Calculated maximum atomic spin moment and density of states near the Fermi level across point defects in crystals that contain iron

For 11 point defects in crystals that contain iron, we calculate the maximum atomic spin moment and density of states near the Fermi level with HSE06, running the calculations in the unnamed plane-wave code, and collect the results in the table below. The structures come from an earlier relaxation with PBEsol.

```
crystal	crystal structure	defect	max. spin moment of an atom (μB)	DOS within 0.4 eV of the Fermi level (states/eV per atom)
Fe5SiB2	I4/mcm	Ge-doped, cell of 32 atoms	2.808	0.279
Fe3Ge	P6_3/mmc	Ni-doped, cell of 24 atoms	2.942	0.335
Fe11Si5	Pm-3m	Sb-doped, cell of 32 atoms	2.974	0.410
Fe	fcc	far pair of Ir dopants, cell of 27 atoms	3.013	0.499
Fe6Ge2B	P-62m	Fe-on-Ge antisite, cell of 27 atoms	3.025	0.298
FeCo2Si	Heusler	Ru-doped, cell of 32 atoms	3.316	0.104
Fe2Co3Ge	P-3m1	Cr-doped, cell of 36 atoms	3.325	0.136
Zr6Al2Fe	P-62m	Fe-on-Zr antisite (13-fold site), cell of 27 atoms	3.403	0.721
FeNi3	Cu3Au type	Be-doped, cell of 32 atoms	3.505	0.214
FeNiPt2	P4/mmm	25% Co	3.709	0.255
FePd3	Cu3Au type	Ag-doped, cell of 32 atoms	3.834	0.360
```

The highest density of states near the Fermi level belongs to the Fe-on-Zr antisite in Zr6Al2Fe (0.721 states/eV per atom) and the lowest to Ru-doped FeCo2Si (0.104 states/eV per atom). Knowing the maximum atomic spin moment of a crystal here tells us little about its density of states near the Fermi level.